On the band gaps of crystals that contain arsenic

Calculations with LDA (VWN) in FLEUR provide the band gaps of 7 crystals that contain arsenic, which are set out in the table below. The crystal structures used in these calculations had previously been relaxed with r2SCAN+D3(BJ). It should be kept in mind that the mean atomic mass is determined by the formula and is not an outcome of the calculations.

| crystal | band gap (eV) | mean atomic mass (u) |
|---|---|---|
| AsTeI (P3m1) | 0.9 | 109.8 |
| As2Te3 (Pnma) | 0.2 | 106.5 |
| As2Te3 (C2/m) | 0.2 | 106.5 |
| As4Te4SeS (P2/m) | 0.4 | 92.1 |
| As2Se3 (Pnma) | 0.6 | 77.4 |
| NbAlAs2Cl2 (P2/m) | 0.0 | 56.8 |
| As2S3 (Pnma) | 1.0 | 49.2 |

Within this set, As2S3 has the largest band gap, at 1.0 eV, whereas NbAlAs2Cl2 has the smallest band gap, at 0.0 eV. No clear relation between the mean atomic mass and the band gap emerges from these results. The series As2S3 1.0 eV, As2Se3 0.6 eV, As2Te3 (Pnma) 0.2 eV replaces one element by its heavier counterparts in the same group, and with each replacement the band gap decreases. Measured band gaps are, as a rule, larger than those calculated with LDA (VWN).